The table below lists the mean nearest-neighbour distance, minimum direct gap and density of 6 crystals that contain sulfur, as calculated with rVV10 in the unnamed plane-wave code.

| crystal | mean nearest-neighbour distance (Å) | minimum direct gap (eV) | density (g/cm³) |
|---|---|---|---|
| MgCdS2 (P-6m2) | 2.4542 | 0.904 | 3.09 |
| MoS3 (P2_1/m) | 2.2137 | 0.550 | 3.28 |
| Ge4Se3S (Pm) | 2.5678 | 1.076 | 4.76 |
| Hf3TiSe3S5 (P3m1) | 2.5732 | 0.281 | 5.87 |
| In2Bi2Te3S3 (Pm) | 2.8053 | 0.532 | 6.26 |
| Mo2Te2SeS (Cm) | 2.5692 | 0.768 | 6.67 |

Among the crystals listed, Mo2Te2SeS has the highest density, at 6.67 g/cm³, and MgCdS2 the lowest, at 3.09 g/cm³. In general, a larger mean nearest-neighbour distance goes together with a higher density in this set, although the relation is not strict.

The tendency does not hold for MgCdS2 and MoS3. With a mean nearest-neighbour distance of 2.4542 Å, MgCdS2 exceeds MoS3 (2.2137 Å) in this respect, but its density of 3.09 g/cm³ is lower than that of MoS3, which is 3.28 g/cm³. Separating the 3 crystals that contain selenium from the others gives mean density values of 5.77 g/cm³ and 4.21 g/cm³ respectively.